**Computed maximum atomic spin moment and formation energy of crystals that contain manganese**

The table lists the maximum atomic spin moment and formation energy of 12 crystals that contain manganese, which we calculate with PBE+U in VASP.

| crystal | max. spin moment of an atom (μB) | formation energy (eV/atom) |
|---|---|---|
| GdMn2GeC (Cmcm) | 6.91 | −0.365 |
| Gd2Mn17C3 (R-3m) | 6.86 | −0.068 |
| Zr2MnAu2F14 (C2/m) | 4.68 | −2.995 |
| KMnZn3F9 (P-6c2) | 4.68 | −2.710 |
| MnAuF4 (I4/mcm) | 4.67 | −2.008 |
| Na4Mn3ZnF12 (Im-3m) | 4.66 | −2.843 |
| Ba2MnInF9 (P2_1) | 4.66 | −3.509 |
| MnPb2B2O6 (P2_1/c) | 4.61 | −2.221 |
| K3Mn2FeO6 (P-1) | 4.21 | −1.879 |
| VMn2Cu3O6 (C2/m) | 4.01 | −1.639 |
| V2Mn2O5F7 (C2) | 3.64 | −2.441 |
| LuMnAgO4 (Pbcm) | 3.35 | −2.236 |

We find no clear link between the formation energy and the maximum atomic spin moment in this set. The maximum atomic spin moment ranges from 3.35 μB for LuMnAgO4 to 6.91 μB for GdMn2GeC.

The calculations do not tell whether each of these crystals can actually be made. Some of them exist only on paper.